We calculated the net spin moments per atom of 13 crystals that contain cobalt with AM05, using SIESTA 5.4.2, and collect the values below. All crystals entered the calculations in structures previously relaxed with PBEsol. No calculation was needed for the mean atomic mass, which follows from the formula.

```
crystal	net moment per atom (μB)	mean atomic mass (u)
Li2FeCoO4 (C2/m)	0.600	24.1
Li2FeCoO4 (I-4m2)	0.448	24.1
Co3O4 (Fd-3m)	0.000	34.4
BaCoO3 (P6_3/mmc)	0.200	48.9
Co2Ni2Si3Ge (Amm2)	0.042	49.0
Fe13Co3 (P4/mmm)	2.236	56.4
MnCoNi2 (Pmmm)	0.000	57.8
FeCo3 (C2/c)	1.768	58.2
YCo5 (P6/mmm)	1.133	63.9
CoPd (P3m1)	1.067	82.7
Co2NiPt (I4/mmm)	1.121	92.9
YCo2Au2As2 (Pm)	0.004	107.2
LaYCo4Au4As4 (Pm)	0.083	110.8
```

In these data, the net spin moment per atom does not follow the mean atomic mass in any clear way. Crystals that contain iron (4 in the table) reach a mean net spin moment per atom of 1.263 μB, compared with 0.406 μB for the rest. MnCoNi2 and FeCo3 have nearly the same mean atomic mass, 57.8 u and 58.2 u, but clearly different net spin moments per atom, 0.000 μB and 1.768 μB.